## A look at density and mean nearest-neighbour distance in crystals of space group R3m

Using UPET and PET-OMAD-S, we calculated the density and mean nearest-neighbour distance for 10 crystals of space group R3m, and the table shows the results. One property here is not a result of the calculations at all: the mean atomic mass follows from the formula alone.

\begin{tabular}{lrrr}
\hline
crystal & mean atomic mass (u) & density (g/cm³) & mean nearest-neighbour distance (Å) \\
\hline
Mg4SiSn3N8 & 37.1 & 4.7 & 1.940 \\
LiAlPI & 47.9 & 3.1 & 2.409 \\
Ga7As5P2 & 66.0 & 5.0 & 2.406 \\
AlGa6As7 & 69.3 & 5.1 & 2.453 \\
ZnBeTeSe & 70.2 & 5.3 & 2.325 \\
AlGaIn2As4 & 78.3 & 5.1 & 2.515 \\
TaNbSiC & 78.5 & 9.4 & 2.308 \\
ZnIn4As4S & 85.6 & 5.3 & 2.548 \\
ZrAgTeSe & 101.4 & 7.4 & 2.796 \\
HgZnTe2 & 130.3 & 6.9 & 2.682 \\
\hline
\end{tabular}

The mean nearest-neighbour distance generally follows the mean atomic mass. Crystals with a higher mean atomic mass mostly show a larger mean nearest-neighbour distance, even if not all of them do. Compare TaNbSiC with LiAlPI. TaNbSiC has a higher mean atomic mass, 78.5 u against 47.9 u, and still its mean nearest-neighbour distance, at 2.308 Å, is smaller than that of LiAlPI, at 2.409 Å. Of all the crystals here, ZrAgTeSe has the largest mean nearest-neighbour distance (2.796 Å) and Mg4SiSn3N8 the smallest (1.940 Å).